Density and volume per atom for a set of crystals of space group R-3m

The table lists density and volume per atom for 6 crystals of space group R-3m, calculated with vdW-DF2 in VASP. The column for mean atomic mass is computed from the formula alone.

| crystal | density (g/cm³) | mean atomic mass (u) | volume per atom (Å³) |
|---|---|---|---|
| BaGeF6 | 4.560 | 40.49 | 14.74 |
| MgCN2 | 2.363 | 16.08 | 11.30 |
| BaSiF6 | 4.202 | 34.93 | 13.80 |
| BaSnF6 | 4.769 | 46.25 | 16.10 |
| SrNiCl6 | 2.944 | 44.88 | 25.31 |
| Mg3ZnC4N8 | 2.721 | 18.65 | 11.38 |

The volume per atom ranges from 11.30 Å³ for MgCN2 to 25.31 Å³ for SrNiCl6. Crystals with a larger volume per atom tend to have a higher mean atomic mass as well. SrNiCl6 and BaSnF6 do not follow this tendency. SrNiCl6 has the larger volume per atom (25.31 Å³ against 16.10 Å³), but its mean atomic mass is lower (44.88 u against 46.25 u). The volume per atom increases steadily through the series BaSiF6 13.80 Å³, BaGeF6 14.74 Å³, BaSnF6 16.10 Å³, in which one element is replaced by the next heavier member of its group.